Here I collect 20 point defects in crystals that contain niobium together with their change in volume per atom and distance to the site's neighbours. All values come from my own PBEsol calculations in VASP 6.6.1.

| crystal | crystal structure | defect | change in volume (%) | mean distance to neighbours (Å) |
|---|---|---|---|---|
| Nb3Sn | Pm-3n | 25% As | -2.298 | 2.8436 |
| Ta2NbSbO10 | Cm | 10% N | -0.985 | 1.9907 |
| TaNbO5 | P2/m | 5% As | -0.911 | 2.6441 |
| NbP | WC type | 5.56% Cr, +1.5% biaxial strain in the (0001) plane | -0.795 | 2.4486 |
| LiNbF6 | R-3 | 16.7% O | -0.382 | 2.0168 |
| Ta2NbC3 | P-6m2 | O-doped, cell of 36 atoms | -0.259 | 2.1805 |
| Nb3CN2 | P-6m2 | Ta-doped, cell of 24 atoms | 0.022 | 2.1973 |
| LiNbZnO4 | P4_322 | W-doped, cell of 28 atoms | 0.128 | 1.9620 |
| TaNbVN3 | Amm2 | 6.67% C | 0.270 | 2.1526 |
| NbC | rock salt | O-doped, cell of 32 atoms | 0.295 | 2.3613 |
| HfNbO4 | P-4m2 | Zr-doped, cell of 24 atoms | 0.354 | 2.0849 |
| NbWC | P3m1 | Ta-doped, cell of 27 atoms | 0.526 | 2.1486 |
| TiNb2CN2 | Imm2 | 10% Hf | 0.657 | 2.2001 |
| NbAs | I4_1md | Zr-doped, cell of 36 atoms | 0.824 | 2.6540 |
| TaNbP2 | Imm2 | Zr-doped, cell of 36 atoms | 0.915 | 2.5690 |
| HfTa2Nb3N6 | Amm2 | Zr-doped, cell of 24 atoms | 0.971 | 2.2556 |
| NbSi2C3 | P3m1 | 11.1% Y | 1.195 | 2.2690 |
| TiNbSbO6 | P-1 | 8.33% N | 1.602 | 2.0632 |
| HfNb2CN2 | P-3m1 | 25% Zr | 2.226 | 2.2967 |
| NbPbS2 | P6_3/mmc | 25% Se | 2.852 | 2.5745 |

In this set, the change in volume per atom and the distance to the site's neighbours appear to vary independently of each other. The distance to the site's neighbours ranges from 1.9620 Å for W-doped LiNbZnO4 up to 2.8436 Å for Nb3Sn with 25% As.